# Computed formation energies of crystals of space group C2/m that contain sulfur

This table gives computed formation energies for 8 crystals of space group C2/m that contain sulfur. The calculations used PBE as implemented in ABINIT. We list the mean atomic mass for reference. It derives from the formula, not from the calculations.

```
crystal	formation energy (eV/atom)	mean atomic mass (u)
Pb2SeS	-0.5559	131.4
Zr2PtSnS8	-0.8841	62.7
HfTiSn2S8	-0.8378	60.0
Zr2TiSnS8	-1.1552	50.5
Li2ScBiS4	-1.2520	49.5
Li2ScSbS4	-1.2215	38.6
Li2YScS4	-1.8285	34.5
Li2ScAsS4	-1.1822	32.7
```

At −0.5559 eV/atom, Pb2SeS shows the highest formation energy of the set. Li2YScS4 shows the lowest, with −1.8285 eV/atom. In most cases, the crystals with a higher mean atomic mass also have a higher formation energy. Li2ScBiS4 and Li2ScAsS4 form an exception. Li2ScBiS4 leads in mean atomic mass, with 49.5 u against 32.7 u. Its formation energy is lower nonetheless, with −1.2520 eV/atom against −1.1822 eV/atom. The 4 crystals that contain scandium have a mean formation energy of −1.3710 eV/atom. The remaining crystals average −0.8582 eV/atom.